# Band gaps of crystals of two elements

Here we turn to 8 crystals of two elements. Their band gaps, as calculated with TASK in VASP, are listed in the table that follows. All crystal structures had first been relaxed with r2SCAN, and the calculations were then carried out on those structures. We should add that the mean atomic mass does not come from the calculations, since it is fixed by the chemical formula alone.

| crystal | mean atomic mass (u) | band gap (eV) |
|---|---|---|
| Hf2In5 (P4/mbm) | 133.0 | 0.0 |
| MoAs2 (C2/m) | 81.9 | 0.0 |
| WB2 (P6/mmm) | 68.5 | 0.0 |
| ScSe (rock salt) | 62.0 | 0.0 |
| BaF2 (P-62m) | 58.4 | 8.8 |
| SrO (rock salt) | 51.8 | 4.9 |
| GaN (rock salt) | 41.9 | 1.8 |
| ZrO2 (Pbcn) | 41.1 | 5.6 |

The table suggests that the mean atomic mass generally runs against the band gap: crystals whose band gap is larger mostly have a mean atomic mass that is lower. BaF2 is one case that doesn't fit. Its band gap of 8.8 eV is larger than the 1.8 eV of GaN. Its mean atomic mass of 58.4 u is higher than the 41.9 u of GaN.